The values of Fermi velocity, density of states near the Fermi level and volume per atom in this table are calculated, not measured. They come from PBEsol runs in VASP 6.6.1 for 12 crystals of space group P-4m2 that contain nitrogen.

```
crystal  mean Fermi velocity (×10⁵ m/s)  DOS within 0.2 eV of the Fermi level (states/eV per atom)  volume per atom (Å³)
GaBiN2                            3.721                                                       0.22                15.441
AlPN2                             8.054                                                       0.24                10.557
Sn2NCl                            4.187                                                       0.29                21.041
Cu2NF                             3.583                                                       0.32                11.456
B2SbN                             6.345                                                       0.35                11.770
Pb2NCl                            3.483                                                       0.47                25.577
TiAlN2                            3.109                                                       0.56                11.259
BSbN2                             4.092                                                       0.56                10.321
Cu2BrN                            4.621                                                       0.57                15.810
FeCoN2                            3.373                                                       0.63                 9.201
AlRuN2                            2.544                                                       0.65                10.789
VFeN2                             2.206                                                       0.78                 9.879
```

Crystals with a higher Fermi velocity mostly have a lower density of states near the Fermi level. The tendency has exceptions. B2SbN and GaBiN2 do not fit the tendency. The Fermi velocity is 6.345 ×10⁵ m/s for B2SbN and 3.721 ×10⁵ m/s for GaBiN2. The density of states near the Fermi level is 0.35 states/eV per atom for B2SbN and 0.22 states/eV per atom for GaBiN2, so the density of states near the Fermi level of B2SbN is higher. The density of states near the Fermi level ranges from 0.22 states/eV per atom for GaBiN2 to 0.78 states/eV per atom for VFeN2.